We calculate the band gap and volume per atom of 8 crystals that contain gallium with PBEsol in Quantum ESPRESSO, and the following table reports the results.

| crystal | band gap (eV) | volume per atom (Å³) |
|---|---|---|
| AlGaPt10P2 (Pmmm) | 0.0 | 14.79 |
| AlGa2In2N5 (R-3m) | 0.9 | 10.41 |
| GaInSe2 (P4/mmm) | 0.0 | 22.37 |
| GaSb2P3 (Imm2) | 0.0 | 21.50 |
| Sc2Al2GaP5 (Imm2) | 1.1 | 22.12 |
| GaCo4Ge3 (R3) | 0.0 | 11.89 |
| Y2AlGaN4 (P2/m) | 1.0 | 11.56 |
| ScGaAs2O8 (P-4) | 3.9 | 18.33 |

For the volume per atom, GaInSe2 marks the upper end of the table at 22.37 Å³, and AlGa2In2N5 marks the lower end at 10.41 Å³. Knowing the band gap of a crystal in this table tells little about its volume per atom. Band gaps calculated with PBEsol are usually smaller than measured ones.